# The maximum instantaneous d-shell moment and quasiparticle mass enhancement of crystals of the WC type

For 9 crystals of the WC type we compute the maximum instantaneous d-shell moment and quasiparticle mass enhancement with PBEsol+DMFT, using w2dynamics, and collect the results in the table below. We take the crystal structures from relaxations carried out beforehand with r2SCAN. The DMFT results are for the paramagnetic state at 600 K. The formula of each crystal fixes its mean atomic mass, so this column is not a computed result.

| crystal | mean atomic mass (u) | max. instantaneous moment of a d shell (μB) | mass enhancement |
|---|---|---|---|
| RhRu | 101.99 | 1.62 | 1.21 |
| MoAs | 85.44 | 1.75 | 1.11 |
| VSe | 64.96 | 2.05 | 1.55 |
| MoP | 63.46 | 1.72 | 1.09 |
| TiSe | 63.42 | 1.62 | 1.23 |
| NbS | 62.48 | 1.72 | 1.12 |
| MoN | 54.98 | 1.70 | 1.11 |
| NbC | 52.46 | 1.66 | 1.08 |
| TiN | 30.94 | 1.43 | 1.30 |

We find no clear connection between the quasiparticle mass enhancement and the maximum instantaneous d-shell moment of these crystals.